## Point defects in crystals that contain iron: maximum atomic spin moment and change in volume per atom

Included here are 9 point defects in crystals that contain iron, each with its maximum atomic spin moment and change in volume per atom. The calculations were carried out in Quantum ESPRESSO 7.5 at the PBE level.

| crystal | crystal structure | defect | max. spin moment of an atom (μB) | change in volume (%) |
|---|---|---|---|---|
| TiFe | CsCl type | 25% Co | 0.756 | 0.647 |
| VFeCoGe | F-43m | Ta-doped, cell of 32 atoms | 1.148 | 1.429 |
| LaFeSi | P4/nmm | Mn-doped, cell of 24 atoms | 2.138 | 0.643 |
| Fe | bcc | Cu-doped, cell of 32 atoms | 2.366 | 0.882 |
| AlFe3 | Fm-3m | Mo-doped, cell of 32 atoms | 2.511 | 0.532 |
| FeNi3 | Cu3Au type | 25% Zn | 2.902 | 0.499 |
| FeNiPt | P3m1 | 25% Co, −1% biaxial strain in the (0001) plane | 2.919 | -0.418 |
| FeBO3 | R-3c | Mg-doped, cell of 40 atoms | 3.728 | -0.034 |
| FeRh | CsCl type | 6.25% Mn | 3.747 | 0.407 |

In most cases, the entries with a larger maximum atomic spin moment are those with a smaller change in volume per atom. FeRh with 6.25% Mn and FeNiPt with 25% Co go against this tendency. The maximum atomic spin moment of FeRh with 6.25% Mn is larger (3.747 μB compared with 2.919 μB), but its change in volume per atom, at 0.407 %, is larger than the -0.418 % of FeNiPt with 25% Co.